**Computed shear modulus and mean nearest-neighbour distance of selected crystals that contain tantalum**

The following entries cover 10 crystals that contain tantalum. Their shear modulus and mean nearest-neighbour distance are calculated values, obtained with PET-OMat-S in UPET 0.3.1.

| crystal | shear modulus (GPa) | mean nearest-neighbour distance (Å) |
|---|---|---|
| TaMnO4 (C2/m) | 57.5 | 1.90 |
| Li2TaNbO6 (R3) | 67.7 | 1.95 |
| Ta3Cr3N4 (P4mm) | 138.7 | 2.06 |
| HfTaVN3 (P3m1) | 109.1 | 2.17 |
| HfTa2Nb2N5 (R-3m) | 70.3 | 2.21 |
| ZrTa3C4 (C2/m) | 185.3 | 2.24 |
| TaNbP2 (P4/mmm) | 73.1 | 2.54 |
| HfTaSiGe (P2_1/m) | 54.4 | 2.60 |
| ZrTaSi4 (F222) | 109.3 | 2.61 |
| TaAl2Cu (I4/mmm) | 29.1 | 2.72 |

Sorting the crystals by shear modulus leaves the mean nearest-neighbour distance without any clear pattern. With a shear modulus of 109.1 GPa, HfTaVN3 nearly matches ZrTaSi4 (109.3 GPa). Its mean nearest-neighbour distance of 2.17 Å, however, is clearly different from the 2.61 Å of ZrTaSi4. Of the crystals listed, TaAl2Cu has the largest mean nearest-neighbour distance, at 2.72 Å, and TaMnO4 the smallest, at 1.90 Å.